The following 11 crystals that contain sulfur were calculated with RPBE+D4 in the unnamed plane-wave code, and the table reports their densities. The mean atomic mass given in the table is derived from the composition alone.

\begin{tabular}{lrr}
\hline
crystal & density (g/cm³) & mean atomic mass (u) \\
\hline
WS (CsCl type) & 13.69 & 108.0 \\
HgS (rock salt) & 9.42 & 116.3 \\
HgS (zinc blende) & 7.46 & 116.3 \\
ZrS (rock salt) & 5.90 & 61.6 \\
MnS (zinc blende) & 4.95 & 43.5 \\
CdS (zinc blende) & 4.79 & 72.2 \\
CdS (wurtzite) & 4.78 & 72.2 \\
BaS (rock salt) & 4.27 & 84.7 \\
ZnS (zinc blende) & 4.20 & 48.7 \\
ZnS (P6\_3mc) & 4.20 & 48.7 \\
ZnS (wurtzite) & 4.19 & 48.7 \\
\hline
\end{tabular}

A higher mean atomic mass usually goes with a higher density in this table. One departure concerns BaS and ZrS. The mean atomic mass is 84.7 u for BaS and 61.6 u for ZrS, while the density is 4.27 g/cm³ and 5.90 g/cm³ respectively, so the density of BaS is lower despite the higher mean atomic mass. In BaS, the atoms are heavier than in ZrS, yet BaS is the less dense crystal. The reason is the volume per atom, 32.94 Å³ compared with 17.34 Å³, because density is obtained by dividing the mean atomic mass by the volume per atom. The highest density in the table belongs to WS (13.69 g/cm³), and the lowest to ZnS (wurtzite) (4.19 g/cm³).